Computed elastic constant C11, Young's modulus and elastic constant C33 of crystals that contain calcium

The table lists elastic constant C11, Young's modulus and elastic constant C33 for 20 crystals that contain calcium, calculated at the MACE-MPA-0 level with MACE.

```
crystal,C11 (GPa),Young's modulus (GPa),C33 (GPa)
K2Ca2AsP (P4mm),47,26.6,38
BaCaAl4Si2Pb2 (P3m1),65,37.7,64
Ca2SnPBr3 (P4/mmm),69,40.2,70
BaCaO2 (P-6m2),118,44.9,213
BaCaC2O6 (R-3m),122,54.1,62
CaC2 (I4/mmm),107,58.3,220
SrCaTeS (R3m),75,64.5,65
Ca3Cu3SbAsP (P-6),85,72.1,108
CaScSi (P4/nmm),88,72.2,57
CaSeO4 (P6_222),92,73.2,119
Ca5S4O (I4/mmm),106,96.2,129
Ca3BAsO3 (P6_3/mmc),131,97.4,115
CaZn5CdFe5 (P3m1),121,97.7,147
Ca2LaRuO6 (R-3),210,129.8,164
Ca8ZnSnO10 (R-3m),180,134.4,212
Ca2LiGaO4 (P4/mmm),245,135.1,138
CaAl2PbO6 (P4/mmm),205,158.4,204
Ca2ZrTaO6 (P4/mmm),245,167.1,321
CaTi2SnO6 (P4/mmm),319,238.3,333
CaHfAl2O6 (P4/mmm),327,291.6,363
```

Where the elastic constant C11 is higher, the elastic constant C33 is mostly higher too. Compare Ca2LiGaO4 with CaC2: the elastic constant C11 is 245 GPa against 107 GPa, while the elastic constant C33 is 138 GPa against 220 GPa, so the elastic constant C33 of Ca2LiGaO4 is lower despite its higher elastic constant C11.

CaHfAl2O6 has the highest elastic constant C33 in the table (363 GPa), and K2Ca2AsP has the lowest elastic constant C33 (38 GPa). Averaged over the 12 crystals that contain oxygen, the elastic constant C33 is 198 GPa, compared with 96 GPa for the rest.